### Computed values: defect formation energy, outward shift of the neighbours and maximum shift of a host atom of point defects in crystals that contain silicon

The table below lists the defect formation energy, outward shift of the neighbours and maximum shift of a host atom of 14 point defects in crystals that contain silicon, all calculated with r2SCAN in the unnamed code.

```
crystal	crystal structure	defect	defect formation energy (eV)	mean outward shift of neighbours (Å)	max. shift of a host atom (Å)
NiRuSiGe	P2_1	Si-on-Ge antisite, cell of 32 atoms	-0.71	-0.033	0.08
Co3NiSi8	Pmmm	Si vacancy (next to 3 Co, 1 Ni and 6 Si), cell of 23 atoms	2.32	-0.015	0.13
Nb10Si6C	P-31m	Si-on-Nb antisite (site 1 of 3), cell of 34 atoms	1.83	-0.044	0.14
Si9Sn	R3m	Sn-on-Si antisite (site 9 of 9), cell of 30 atoms	-0.31	0.168	0.17
LuTiSi	P4/nmm	Si-on-Ti antisite, cell of 24 atoms	0.21	-0.044	0.17
SiC	wurtzite	C-on-Si antisite, cell of 48 atoms	3.13	-0.203	0.21
SiGe4Sn3	Cm	Sn-on-Si antisite, cell of 32 atoms	0.07	0.158	0.21
Si3Ge6SnPb2	P31m	Pb-on-Si antisite (next to 3 Ge and 1 Pb), cell of 36 atoms	0.04	0.217	0.25
SiGe2Pb	Pmn2_1	Pb-on-Si antisite, cell of 32 atoms	0.51	0.238	0.26
Pt8Si5Ge3	Pm	Pt vacancy (site 1 of 6), cell of 31 atoms	1.71	-0.092	0.28
Pt2Si3	P6_3/mmc	Si-on-Pt antisite, cell of 30 atoms	3.27	0.050	0.33
Ti2SiGe	P2/m	Ge-on-Ti antisite, +1.5% biaxial strain in the (001) plane, cell of 24 atoms	2.02	0.043	0.35
Si5GeSn2	Cm	Si vacancy (site 3 of 3), cell of 31 atoms	2.12	-0.220	0.62
TiSiC2	Cm	Si vacancy (site 4 of 5), cell of 39 atoms	6.01	0.712	1.65
```

A first guess might be that outward shift of the neighbours and maximum shift of a host atom go together, but in this table they show no clear relation. On average, the outward shift of the neighbours is 0.237 Å for the 3 crystals that contain titanium and 0.020 Å for the remaining ones.

All defects here are neutral. Their energies refer to atoms exchanged with the pure elements.